For 10 crystals that contain cobalt, the table lists densities of states near the Fermi level. These are calculated values, obtained with PBEsol in CP2K. The crystal structures themselves come from an earlier relaxation with PBE. I worked out the mean atomic mass from each formula, so it isn't a product of the calculations.

```
crystal            DOS within 0.2 eV of the Fermi level (states/eV per atom)  mean atomic mass (u)
ZrHfCo4Si4 (C2/m)                                                      0.531                    62
HfCoNiSi2 (I-4m2)                                                      0.574                    70
Mn2CoPd (P4/mmm)                                                       0.451                    69
Ta2Co (I4/mcm)                                                         0.877                   140
CoNiSi2 (Pmc2_1)                                                       0.340                    43
CoNi2Si6 (I4/mmm)                                                      0.160                    38
CoNiSi4 (P4/mmm)                                                       0.198                    38
Al3Co2Cu3 (P-6m2)                                                      0.666                    49
V3Co2NiSi3 (P3m1)                                                      0.555                    46
Y2TiCoO6 (P4/mmm)                                                      0.164                    38
```

The density of states near the Fermi level is highest for Ta2Co, at 0.877 states/eV per atom, and lowest for CoNi2Si6, at 0.160 states/eV per atom. If you compare two crystals, the one with the higher mean atomic mass usually has the higher density of states near the Fermi level as well. Mn2CoPd goes against this: its mean atomic mass is higher than that of Al3Co2Cu3 (69 u against 49 u), yet its density of states near the Fermi level is lower (0.451 states/eV per atom against 0.666 states/eV per atom).